### Comparing formation energy, maximum atomic spin moment, volume per atom and density among crystals of space group C2/m

Using SIESTA 5.4.2 with PBEsol, the formation energy, maximum atomic spin moment, volume per atom and density were calculated for 14 crystals of space group C2/m, and the results are gathered in the table.

| crystal | formation energy (eV/atom) | max. spin moment of an atom (μB) | volume per atom (Å³) | density (g/cm³) |
|---|---|---|---|---|
| Co2Cu | 0.1078 | 1.556 | 10.716 | 9.4 |
| Co4Ni | 0.0104 | 1.604 | 10.396 | 9.4 |
| CoCu2 | 0.1652 | 1.537 | 11.054 | 9.3 |
| Na2HfCoO4 | −2.2163 | 2.551 | 11.264 | 6.4 |
| MnBiS2Cl | −0.6928 | 4.550 | 21.842 | 5.5 |
| Mn3Co3S2O4 | −0.7895 | 2.789 | 10.236 | 6.3 |
| FeCo2 | 0.0346 | 2.496 | 10.742 | 9.0 |
| Ni2CuO3 | −0.6738 | 1.226 | 8.916 | 7.1 |
| LiFePd2O4 | −1.1180 | 1.910 | 10.122 | 7.0 |
| HfV3O8 | −2.8441 | 1.023 | 10.328 | 6.2 |
| Na2CoSiO4 | −1.8972 | 2.522 | 9.571 | 4.3 |
| Ni2PdPt | 0.0103 | 0.789 | 12.848 | 13.5 |
| Na2CoPbO4 | −1.2257 | 2.659 | 12.210 | 6.4 |
| MnAl2FeF10 | −3.0741 | 4.648 | 12.024 | 3.5 |

At one end of the range sits MnAl2FeF10, with a maximum atomic spin moment of 4.648 μB. At the other end is Ni2PdPt, with 0.789 μB. The density and the maximum atomic spin moment tend to run counter to each other, with a higher density generally accompanied by a smaller maximum atomic spin moment. Not every crystal follows this pattern. Compare FeCo2 and HfV3O8, whose density values are 9.0 g/cm³ and 6.2 g/cm³, respectively. Although the density of FeCo2 is higher, its maximum atomic spin moment (2.496 μB) is larger than that of HfV3O8 (1.023 μB). Taken as a group, the 3 crystals that contain manganese show a mean maximum atomic spin moment of 3.996 μB. For the remaining crystals the mean is 1.807 μB.